Using rVV10 in the unnamed code, we calculated the band gap, density and maximum zone-centre phonon frequency without LO shift of 10 crystals of space group Pnma, and the results are collected in the table below. Mean atomic masses come straight from the formulae rather than from the calculations.

<table>
<tr><th>crystal</th><th>band gap (eV)</th><th>mean atomic mass (u)</th><th>density (g/cm³)</th><th>max. phonon at Γ, no LO shift (cm⁻¹)</th></tr>
<tr><td>H4CSN2</td><td>3.13</td><td>9.5</td><td>1.5</td><td>3431.15</td></tr>
<tr><td>H9C14I</td><td>2.43</td><td>12.7</td><td>1.9</td><td>3114.74</td></tr>
<tr><td>Sc2Se3</td><td>0.27</td><td>65.4</td><td>5.0</td><td>257.67</td></tr>
<tr><td>Sn2S3</td><td>0.50</td><td>66.7</td><td>4.5</td><td>293.90</td></tr>
<tr><td>Sb2S3</td><td>1.22</td><td>67.9</td><td>4.4</td><td>312.84</td></tr>
<tr><td>Ga2Se3</td><td>0.71</td><td>75.3</td><td>4.7</td><td>292.40</td></tr>
<tr><td>As2Se3</td><td>0.47</td><td>77.4</td><td>5.0</td><td>249.76</td></tr>
<tr><td>Sb2Se3</td><td>0.75</td><td>96.1</td><td>5.5</td><td>205.51</td></tr>
<tr><td>SnTe</td><td>0.25</td><td>123.2</td><td>6.0</td><td>132.49</td></tr>
<tr><td>BiTeBr</td><td>1.11</td><td>138.8</td><td>6.7</td><td>144.23</td></tr>
</table>

Where the maximum zone-centre phonon frequency without LO shift is higher, the band gap is usually larger as well. One pair that breaks the pattern is Sc2Se3 and BiTeBr. Although Sc2Se3 has a higher maximum zone-centre phonon frequency without LO shift (257.67 cm⁻¹, compared with 144.23 cm⁻¹ for BiTeBr), its band gap is smaller (0.27 eV, compared with 1.11 eV). Averaged over the 4 crystals that contain selenium, the band gap is 0.55 eV. For the others, it is 1.44 eV. H4CSN2 has the largest band gap in the table, 3.13 eV, and SnTe the smallest band gap, 0.25 eV.